Calculations with SevenNet at the SevenNet-l3i5 level have now been completed for 9 crystals that contain hafnium, and the table gives their density, shear modulus, elastic constant C13 and Poisson's ratio.

\begin{tabular}{lrrrrr}
\hline
crystal & structure & density (g/cm³) & shear modulus (GPa) & C13 (GPa) & Poisson's ratio \\
\hline
Sr3HfTi2O9 & P-3m1 & 5.848 & 95.07 & 103.4 & 0.2552 \\
ZrHfTiGeO8 & I-4 & 6.620 & 40.80 & 130.3 & 0.4066 \\
HfTi4N5 & R-3m & 7.283 & 134.99 & 200.7 & 0.2905 \\
HfGeO4 & I4\_1md & 7.726 & 95.95 & 147.2 & 0.2923 \\
Zr2HfCrN4 & R3m & 8.618 & 73.78 & 151.8 & 0.3396 \\
ZrHfCN & P3m1 & 9.745 & 120.30 & 134.9 & 0.2831 \\
HfVCN & P3m1 & 10.042 & 115.82 & 194.8 & 0.3242 \\
HfNbC2 & P-6m2 & 10.263 & 138.63 & 194.4 & 0.2936 \\
HfWN2 & P-3m1 & 14.363 & 98.04 & 226.8 & 0.3627 \\
\hline
\end{tabular}

In general, the elastic constant C13 is higher where the density is higher, with some exceptions. The trend does not hold for ZrHfCN and HfTi4N5. Although ZrHfCN has the higher density (9.745 g/cm³ against 7.283 g/cm³), its elastic constant C13 is lower: 134.9 GPa against 200.7 GPa. The 3 crystals that contain oxygen have a mean elastic constant C13 of 127.0 GPa, and the others one of 183.9 GPa. Ranked by elastic constant C13, HfWN2 stands at the top with 226.8 GPa and Sr3HfTi2O9 at the bottom with 103.4 GPa.